Calculated mean nearest-neighbour distance and surface energy of films with (110) faces

We look at 13 films with (110) faces. The table gives their mean nearest-neighbour distance and surface energy. The values were calculated in UPET 0.3.1 with PET-OMAD-S.

```
crystal        crystal structure    film  mean nearest-neighbour distance (Å)  surface energy (J/m²)
BP(110)              zinc blende  19.2 Å                                 1.94                    2.2
Al4Pt(110)                  I4/m   8.8 Å                                 2.56                    0.8
NbAlRu2(110)             Heusler   6.5 Å                                 2.60                    2.7
NaInPtPb(110)              F-43m   4.9 Å                                 2.81                    0.3
TaNb3(110)                 Fm-3m   4.7 Å                                 2.68                    2.2
TiSnS4(110)                 Imma   7.5 Å                                 2.39                    0.4
TaW3(110)                  Fm-3m   4.5 Å                                 2.60                    3.2
ZnS(110)             zinc blende  13.3 Å                                 2.29                    0.5
Ti3Pd5(110)               P4/mmm   4.7 Å                                 2.52                    1.6
WMo6(110)                   C2/m   8.6 Å                                 2.59                    3.2
InSb(110)            zinc blende   7.0 Å                                 2.82                    0.4
Al3Ag(110)                  P2/c  14.3 Å                                 2.75                    1.0
ZnSe(110)            zinc blende  12.2 Å                                 2.40                    0.4
```

There is no clear connection between the mean nearest-neighbour distance and the surface energy in these data. Al4Pt(110) and WMo6(110) have nearly the same mean nearest-neighbour distance, 2.56 Å and 2.59 Å. Their surface energy differs clearly: 0.8 J/m² against 3.2 J/m².